**Table of band gaps for crystals of three elements**

This log entry collects the band gaps of 8 crystals of three elements, calculated at the PBE+U level in GPAW. Structures were relaxed beforehand with PBE. For reference, the mean atomic mass is read off the formula rather than calculated.

```
crystal           mean atomic mass (u)  band gap (eV)
Li3SbO4 (Pmn2_1)                 25.82          2.755
CrFe3O6 (R3)                     31.55          2.044
Zn2As2O7 (C2/m)                  35.69          1.698
CrWO6 (Cmm2)                     41.48          1.005
InCuO2 (Pna2_1)                  52.59          0.460
Cu3SnO (P-4m2)                   65.07          0.000
ZrTaF6 (Fm-3m)                   48.27          0.000
CuOsO3 (R-3c)                    60.35          0.000
```

- The 3 crystals that contain copper have a mean band gap of 0.153 eV, against 1.500 eV for the rest.
- Set side by side, band gap and mean atomic mass mostly run against each other, a larger band gap going with a lower mean atomic mass.
- An exception is InCuO2 against ZrTaF6. Its band gap is larger (0.460 eV against 0.000 eV), yet its mean atomic mass is higher (52.59 u against 48.27 u).